The table below collects the mean nearest-neighbour distance and minimum direct gap of 12 crystals that contain oxygen, all of which were calculated with revPBE+D3 in SIESTA.

| crystal | mean nearest-neighbour distance (Å) | minimum direct gap (eV) |
|---|---|---|
| Li2CO3 (P6_3/m) | 1.54 | 5.4 |
| La2O3 (P-3m1) | 2.44 | 4.1 |
| Lu2O3 (P-3m1) | 2.24 | 3.8 |
| LiO (P6_3/mmc) | 1.80 | 2.1 |
| NaInO2 (R-3m) | 2.30 | 2.0 |
| Ga4GeO8 (C2/m) | 1.89 | 2.0 |
| CdSnO2 (P4/nmm) | 2.26 | 1.5 |
| ZnSnO2 (P4/nmm) | 2.11 | 1.4 |
| Cu2O (Pn-3m) | 1.86 | 0.4 |
| SnO2 (rutile) | 2.10 | 0.3 |
| ZnCdO2 (P-4m2) | 2.07 | 0.2 |
| ZnCdO2 (P3m1) | 2.04 | 0.2 |

For the crystals considered here, knowing the mean nearest-neighbour distance says little about the minimum direct gap, as no consistent relation between them can be seen. The 3 crystals that contain zinc have a mean minimum direct gap of 0.6 eV, while the remaining ones have a mean of 2.4 eV.